## Comparing crystals of space group C2/m that contain nitrogen by electronic permittivity, effective electron mass and band gap

The table below lists the electronic permittivity, effective electron mass and band gap of 11 crystals of space group C2/m that contain nitrogen, all calculated with PBEsol in the unnamed code.

| crystal | electronic relative permittivity | electron mass (mₑ) | band gap (eV) |
|---|---|---|---|
| Ta2ZnCd3N6 | 11.65 | 0.565 | 0.94 |
| TaZnCdN3 | 11.36 | 0.586 | 1.12 |
| ScInN2 | 9.57 | 0.442 | 1.44 |
| Sc4AlGaN6 | 9.45 | 0.338 | 0.63 |
| Sc3In2N5 | 9.32 | 0.475 | 1.36 |
| YSc2In2N5 | 9.25 | 0.479 | 1.36 |
| YGa4N5 | 9.24 | 0.152 | 1.50 |
| Sc2Ga2InN5 | 9.19 | 0.538 | 1.90 |
| ZrSi4GeN8 | 6.83 | 0.336 | 1.33 |
| MgZn2C3N6 | 4.44 | 0.783 | 2.34 |
| Mg2ZnC3N6 | 3.90 | 0.957 | 2.88 |

- No crystal in the table has a band gap above that of Mg2ZnC3N6, which comes to 2.88 eV, and none falls below that of Sc4AlGaN6, at 0.63 eV.
- On the whole, crystals with a higher electronic permittivity have a smaller band gap, though the rule is not strict.
- One pair that breaks the pattern is ScInN2 and ZrSi4GeN8. Although ScInN2 has a higher electronic permittivity (9.57, compared with 6.83 for ZrSi4GeN8), its band gap is larger (1.44 eV, compared with 1.33 eV).